Computed band gap, density and volume per atom for a set of crystals that contain potassium

For 13 crystals that contain potassium, the table gives the band gap, density and volume per atom as calculated with SCAN. The calculations were run in GPAW 26.7.0. The mean atomic mass follows from the formula of each crystal, so it is known before any calculation is run.

```
crystal                   band gap (eV)  density (g/cm³)  mean atomic mass (u)  volume per atom (Å³)
K3Li (Fm-3m)                        0.0             0.91                    31                56.948
K2Te (antifluorite)                 2.6             2.53                    69                45.061
KI (CsCl type)                      4.0             3.56                    83                38.761
K3Sb (Fm-3m)                        1.3             2.68                    60                37.029
KLi3 (Fm-3m)                        0.0             0.75                    15                33.100
KZnAs (P-6m2)                       0.6             3.81                    60                26.046
KNa2As (Heusler)                    1.2             2.71                    40                24.494
CsKPtF6 (F-43m)                     3.5             5.06                    53                17.526
CsKPdF6 (F-43m)                     2.9             4.18                    44                17.325
KW3 (Fm-3m)                         0.0            14.22                   148                17.241
KPO3 (R3m)                          3.7             2.38                    24                16.443
KNbO3 (P4mm)                        2.1             4.65                    36                12.862
KNbO3 (cubic perovskite)            2.1             4.73                    36                12.629
```

Knowing the band gap of a crystal in this set says little about its volume per atom.